We start with a table of 8 hafnium-doped crystals. Its columns show the distance to the site's neighbours and change in volume per atom, each calculated with VASP at the PBEsol level.

```
crystal    crystal structure                      defect  mean distance to neighbours (Å)  change in volume (%)
ThB6                   Pm-3m  Hf-doped, cell of 28 atoms                           3.0745                 0.135
ZrTi3O8                   Pm  Hf-doped, cell of 24 atoms                           2.0032                 2.603
Ti3Al               P6_3/mmc  Hf-doped, cell of 24 atoms                           2.8798                 1.322
TaNbC2                 P-6m2  Hf-doped, cell of 32 atoms                           2.1984                 0.647
Ti2MnNiO6                 R3  Hf-doped, cell of 40 atoms                           2.0725                 1.436
TaNbO5                Pmc2_1  Hf-doped, cell of 28 atoms                           2.0049                 5.095
YSc5N6                  Pmmm  Hf-doped, cell of 24 atoms                           2.2124                -0.093
TaNbP2                    C2  Hf-doped, cell of 36 atoms                           2.5569                 0.727
```

As a rule, crystals with a larger distance to the site's neighbours have a smaller change in volume per atom, though there are exceptions. Compared with Hf-doped TaNbC2, Hf-doped Ti3Al has the larger distance to the site's neighbours (2.8798 Å against 2.1984 Å), yet its change in volume per atom of 1.322 % is larger than the 0.647 % of Hf-doped TaNbC2.

The 3 crystals that contain oxygen have a mean distance to the site's neighbours of 2.0269 Å, while the rest have a mean of 2.5844 Å. The largest distance to the site's neighbours in this table is that of Hf-doped ThB6, 3.0745 Å, while the smallest is that of Hf-doped ZrTi3O8, 2.0032 Å.